We calculate the change in volume per atom and distance to the site's neighbours of 13 niobium-doped crystals with PBEsol in GPAW 26.7.0 and collect the values in the table below.

| crystal | crystal structure | defect | change in volume (%) | mean distance to neighbours (Å) |
|---|---|---|---|---|
| ZrGa3 | I4/mmm | Nb-doped, cell of 36 atoms | −0.977 | 2.864 |
| Ta3SiGe5 | C2 | Nb-doped, cell of 27 atoms | 0.012 | 2.762 |
| ZrTi3Si8 | Cm | Nb-doped, cell of 24 atoms | 0.528 | 2.685 |
| TaSiAs | P4/nmm | Nb-doped, cell of 24 atoms | −0.009 | 2.680 |
| WSiGe | I4mm | Nb-doped, cell of 27 atoms | 0.712 | 2.675 |
| TaCo6W | P4/mmm | Nb-doped, cell of 32 atoms | 0.352 | 2.535 |
| TaB2 | P6/mmm | Nb-doped, cell of 24 atoms | 0.034 | 2.428 |
| WS3 | ReO3 type | Nb-doped, cell of 32 atoms | 0.907 | 2.359 |
| VC | rock salt | Nb-doped, cell of 32 atoms | 1.775 | 2.128 |
| MoN2 | P6_3/mmc | Nb-doped, cell of 24 atoms | 0.993 | 2.105 |
| ZrHf2TiO8 | Pm | Nb-doped, cell of 24 atoms | −0.689 | 2.078 |
| VGaC2 | R3m | Nb-doped, cell of 28 atoms | 1.473 | 2.046 |
| TeSO6 | R-3 | Nb-doped, cell of 32 atoms | 2.143 | 1.959 |

The change in volume per atom and the distance to the site's neighbours largely move in opposite directions. Nb-doped WSiGe breaks the pattern relative to Nb-doped ZrHf2TiO8. Its change in volume per atom is larger (0.712 % against −0.689 %), and still its distance to the site's neighbours is larger (2.675 Å against 2.078 Å). Nb-doped ZrGa3 has the largest distance to the site's neighbours in the table, 2.864 Å, and Nb-doped TeSO6 the smallest, 1.959 Å. The 4 crystals that contain silicon have a mean distance to the site's neighbours of 2.700 Å, the others one of 2.278 Å.